Calculations with vdW-DF-cx in SIESTA yield the shear modulus and maximum atomic spin moment for 7 crystals of two elements. These values make up the table. Unlike the other columns, the mean atomic mass requires no calculation beyond the formula.

```
crystal   structure  mean atomic mass (u)  shear modulus (GPa)  max. spin moment of an atom (μB)
AlCo      CsCl type                 42.96                111.6                              0.00
MnCo      CsCl type                 56.94                109.5                              2.68
Fe3Pt    Cu3Au type                 90.65                 44.8                              2.60
FeRh      CsCl type                 79.38                 78.4                              3.19
VFe       CsCl type                 53.39                 67.2                              0.88
NiCl2     CdI2 type                 43.20                 18.8                              1.42
NiCl2          R-3m                 43.20                 17.1                              1.42
```

The maximum atomic spin moment and the shear modulus show no clear relation in this table. The shear modulus ranges from 17.1 GPa for NiCl2 (R-3m) to 111.6 GPa for AlCo.